**Computed density, minimum optical phonon frequency, shear modulus and density of states near the Fermi level across crystals that contain molybdenum**

All 9 crystals that contain molybdenum in the table were run with PBE in VASP, and the columns give density, minimum optical phonon frequency, shear modulus and density of states near the Fermi level.

| crystal | structure | density (g/cm³) | min. optical phonon at Γ (cm⁻¹) | shear modulus (GPa) | DOS within 0.2 eV of the Fermi level (states/eV per atom) |
|---|---|---|---|---|---|
| WMoN2 | Pnnm | 12.58 | -145 | 231.50 | 0.4 |
| Nb2WMo2 | I4/mmm | 11.19 | 100 | 94.56 | 0.5 |
| HfMoC | P3m1 | 11.17 | 124 | 59.15 | 0.7 |
| Mo2AsP | Pmc2_1 | 7.95 | 135 | 94.37 | 0.6 |
| WMoSb2 | P-6m2 | 10.85 | 138 | 72.87 | 0.5 |
| NbMo2 | Fmmm | 9.58 | 145 | 96.99 | 0.5 |
| ZrMoN2 | P-3m1 | 7.99 | 169 | 177.53 | 0.3 |
| TiMoN | R3m | 7.10 | 191 | 58.40 | 0.6 |
| IrMoSi | half-Heusler | 10.46 | 238 | 66.28 | 0.7 |

For WMoN2 the minimum optical phonon frequency is -145 cm⁻¹, the lowest in the set, whereas IrMoSi reaches 238 cm⁻¹, the highest. In general, a higher minimum optical phonon frequency goes with a lower density in this table. Not every crystal follows the trend. For IrMoSi the minimum optical phonon frequency is 238 cm⁻¹, higher than the 135 cm⁻¹ of Mo2AsP, and still its density (10.46 g/cm³) is higher than that of Mo2AsP (7.95 g/cm³).

Volumes calculated with PBE typically run slightly large, which pushes the densities slightly low. One thing to check in the table is the sign of the phonon frequencies. A negative frequency here is really an imaginary one, which indicates that the structure is not stable in this form.